Listed are 18 crystals of two elements with their electron–phonon coupling constant and formation energy, as calculated by r2SCAN in the unnamed code.

| crystal | structure | electron–phonon coupling λ | formation energy (eV/atom) |
|---|---|---|---|
| NiCu3 | I4/mmm | 0.083 | 0.03 |
| AlNi | P2_13 | 0.162 | -0.64 |
| Nb3B2 | P4/mbm | 0.209 | -0.72 |
| Pd3Ge | I4/mcm | 0.216 | -0.43 |
| Zr6C5 | C2/m | 0.273 | -1.03 |
| HfMo2 | cubic Laves | 0.279 | -0.17 |
| Ti5Ru3 | P4/mmm | 0.310 | -0.65 |
| ScTe | NiAs type | 0.349 | -1.36 |
| Mg2Cd | antifluorite | 0.351 | 0.05 |
| Pd5Mo | P-62m | 0.390 | -0.05 |
| In2Au | antifluorite | 0.410 | -0.31 |
| TiIn | Pmma | 0.411 | -0.18 |
| Al5Cu | Pmmm | 0.427 | -0.02 |
| TaW | Cmmm | 0.448 | -0.06 |
| AlB2 | P6/mmm | 0.477 | -0.05 |
| Zr3C2 | P-3m1 | 0.615 | -0.90 |
| Pt5Mo | P-62m | 0.654 | -0.18 |
| Lu4O | Pm-3m | 0.904 | -1.12 |

The highest formation energy in the table is found for Mg2Cd (0.05 eV/atom), the lowest for ScTe (-1.36 eV/atom). Within this set, the formation energy cannot be inferred from the electron–phonon coupling constant, as no clear relation between them is seen. Although the electron–phonon coupling constant is almost equal for ScTe and Mg2Cd (0.349 against 0.351), the formation energy differs clearly, at -1.36 eV/atom and 0.05 eV/atom.